We calculated the volume per atom, formation energy and density of 17 crystals that contain oxygen with SevenNet-0+D3(BJ). The calculations used SevenNet 0.13.0. The table gives the results. The mean atomic mass is not a calculated result. It follows from the formula.

```
crystal,mean atomic mass (u),volume per atom (Å³),formation energy (eV/atom),density (g/cm³)
Sb4TeSe4O (Cm),95,26.74,-0.343,5.88
Bi3SbO7 (P-1),78,14.77,-1.464,8.79
Ti2Si2SN4O (Cm),26,12.94,-1.496,3.28
Si2N2O (Cmc2_1),20,11.91,-1.754,2.79
Mg2As2O7 (C2/m),28,12.01,-1.935,3.90
LiGeBO4 (I-4),22,10.06,-2.188,3.64
Ba4PbO5 (I4/mmm),84,20.78,-2.354,6.68
ScTaPb2O6 (Amm2),74,13.87,-2.447,8.81
Ba2TaAsO6 (Fm-3m),63,14.43,-2.550,7.21
MgZnSi2O6 (R3),24,8.97,-2.552,4.48
NbAlO4 (P-4m2),31,9.81,-2.600,5.19
Hf2SiSnO8 (Imm2),53,11.31,-2.845,7.73
Sr2ZrSnO6 (C2/m),48,13.83,-2.894,5.78
TiO2 (P6_222),27,19.82,-2.956,2.23
Zr2HfTiO8 (C222),45,13.76,-3.343,5.40
Ba3Zr2HfO9 (P4/mmm),61,14.97,-3.407,6.78
La2YTaO7 (Cmmm),60,14.72,-3.415,6.77
```

The highest formation energy in the table belongs to Sb4TeSe4O (−0.343 eV/atom). The lowest formation energy belongs to La2YTaO7 (−3.415 eV/atom). In this table, density and formation energy show no clear relation. Sb4TeSe4O and Sr2ZrSnO6 have nearly the same density, 5.88 g/cm³ and 5.78 g/cm³. Their formation energies differ clearly: −0.343 eV/atom and −2.894 eV/atom. Some of these crystals exist only on paper. The calculations do not show whether all of them can be made.